### Computed elastic constant C44, longitudinal speed of sound, Poisson's ratio and band gap for a set of crystals of three elements

Using VASP, we computed the elastic constant C44, longitudinal speed of sound, Poisson's ratio and band gap of 6 crystals of three elements at the MS2 level. The results are listed in the table.

```
crystal                     C44 (GPa)  longitudinal speed of sound (km/s)  Poisson's ratio  band gap (eV)
ZrPdSn (half-Heusler)              70                                 5.1            0.294           0.47
Ca3GeAs (Pm-3m)                    17                                 4.8            0.238           0.00
CsCdCl3 (cubic perovskite)         14                                 3.7            0.296           2.24
CsGeCl3 (cubic perovskite)          9                                 3.4            0.284           1.00
CsSnCl3 (cubic perovskite)          6                                 3.3            0.311           0.84
CsPbCl3 (cubic perovskite)          5                                 3.1            0.317           2.22
```

Ordered by elastic constant C44, the crystals fall into precisely the same sequence as when ordered by longitudinal speed of sound.